### Crystals that contain hafnium, calculated band gaps

The following table contains calculated values of the band gaps for 9 crystals that contain hafnium. The calculations were carried out in GPAW with WC. All calculations were performed on structures previously relaxed with PBE. Unlike the other columns, the mean atomic mass was not calculated but derived from the formula.

```
crystal      structure  mean atomic mass (u)  band gap (eV)
Ba4Hf5PbO15     P4/mmm                  75.6           3.27
HfSnPb2O6       P4/mmm                  80.8           2.22
Sr2HfNbO6       P4/mmm                  54.3           0.00
HfSn2Pb3O9        Cmmm                  78.8           2.26
HfSn3S8           R-3m                  65.9           0.58
HfWO5           Pmn2_1                  63.2           0.80
SrHfO3          I4/mcm                  62.8           3.98
ZrHfO4            C2/m                  55.6           3.38
Zr2HfTiSe8       P-42m                  86.7           0.21
```

In this set of crystals, the band gap shows no clear dependence on the mean atomic mass. The smallest band gap is obtained for Sr2HfNbO6, with 0.00 eV, and the largest for SrHfO3, with 3.98 eV. For HfWO5 and SrHfO3, the mean atomic mass is almost equal (63.2 u and 62.8 u), while the band gap is clearly not (0.80 eV and 3.98 eV).